**Table of minimum direct gaps for crystals that contain oxygen**

The following 10 crystals that contain oxygen are shown with minimum direct gaps. The calculations used PBEsol and were run in FLEUR MaX-R8.1. All calculations start from structures relaxed with HSE06. Unlike the other values, the mean atomic mass follows directly from the formula.

| crystal | structure | minimum direct gap (eV) | mean atomic mass (u) |
|---|---|---|---|
| Zn2SeO | P-4m2 | 0.296 | 56 |
| VAuO3 | R-3 | 0.373 | 59 |
| MgScNO | P4/mmm | 0.794 | 25 |
| NaGaO2 | R-3m | 1.444 | 31 |
| SrCaSn2O6 | P4/mmm | 1.623 | 46 |
| SiO2 | fluorite | 1.928 | 20 |
| NaNbO3 | P4mm | 2.608 | 33 |
| Ba2BiSbO6 | R-3 | 2.838 | 70 |
| SrCaO2 | P-3m1 | 3.213 | 40 |
| SrZrO3 | R-3c | 3.734 | 45 |

The minimum direct gap and the mean atomic mass show no clear relation here. Crystals that contain strontium, 3 of them, have a mean minimum direct gap of 2.857 eV. The remaining ones have a mean of 1.469 eV. The minimum direct gap ranges from 0.296 eV for Zn2SeO to 3.734 eV for SrZrO3. Such calculations leave open whether the crystals can be made. Some of them have not gone beyond paper.